Table of band gaps: crystals of space group P4/mmm

We calculated band gaps for 8 crystals of space group P4/mmm with revPBE, running FLEUR. The values follow. Structures come from an earlier relaxation with PBEsol. The mean atomic mass column follows directly from each formula.

\begin{tabular}{lrr}
\hline
crystal & mean atomic mass (u) & band gap (eV) \\
\hline
GeSnTe2 & 111.63 & 0.000 \\
La6ZnPbC2 & 113.01 & 0.000 \\
RuMo & 98.51 & 0.000 \\
Al2RhIr & 87.27 & 0.000 \\
Li2AgN & 33.94 & 0.258 \\
HfTiPb2O6 & 73.68 & 1.698 \\
TiSnPb2O6 & 67.70 & 1.869 \\
Mg2SeS & 39.91 & 2.304 \\
\hline
\end{tabular}

Broadly, mean atomic mass falls as band gap rises. TiSnPb2O6 and Li2AgN go against this tendency. The band gap of TiSnPb2O6 is 1.869 eV and that of Li2AgN is 0.258 eV, but the mean atomic mass of TiSnPb2O6, 67.70 u, is higher than that of Li2AgN, 33.94 u.